Mean nearest-neighbour distance and surface energy for a set of films that contain silver

For 14 films that contain silver, the mean nearest-neighbour distance and surface energy were calculated with EAM in LAMMPS, and the results are collected in the table.

```
crystal       crystal structure    film  mean nearest-neighbour distance (Å)  surface energy (J/m²)
MgAg3(111)           Cu3Au type   7.1 Å                                 2.88                   0.76
Al4Ag3(100)                C2/m   5.7 Å                                 2.81                   1.06
AlAg(11-20)                R-3m   8.7 Å                                 2.78                   1.12
Ag5Au4(100)              I4/mmm   8.6 Å                                 2.78                   1.05
AgAu(11-20)             WC type   7.3 Å                                 2.75                   1.13
Ag3Pd(11-20)              P-6m2   7.1 Å                                 2.74                   1.21
AgAu3(111)           Cu3Au type   4.7 Å                                 2.73                   0.92
AgW3(010)                  Cmmm   8.8 Å                                 2.73                   2.03
Ag2Pd(100)                 C2/m   4.2 Å                                 2.72                   1.41
AgAu5(110)                 C2/m   5.4 Å                                 2.69                   1.16
AgAuPt2(010)               C2/m   7.0 Å                                 2.66                   1.73
CuAg(001)                  C2/m  17.2 Å                                 2.63                   1.20
Cu6Ag(001)                 C2/m   5.7 Å                                 2.55                   1.65
CoAg(11-20)             WC type   9.3 Å                                 2.54                   1.23
```

There is a tendency for the surface energy to be lower where the mean nearest-neighbour distance is larger. The trend does not hold everywhere. Compared with CuAg(001), AgW3(010) has a larger mean nearest-neighbour distance (2.73 Å against 2.63 Å), but its surface energy is higher (2.03 J/m² against 1.20 J/m²). The mean nearest-neighbour distance does not settle the surface energy, as AgW3(010) and Ag2Pd(100) show. Their mean nearest-neighbour distance is close (2.73 Å against 2.72 Å), while their surface energy is 2.03 J/m² against 1.41 J/m². The largest mean nearest-neighbour distance in the table belongs to MgAg3(111) (2.88 Å), the smallest to CoAg(11-20) (2.54 Å).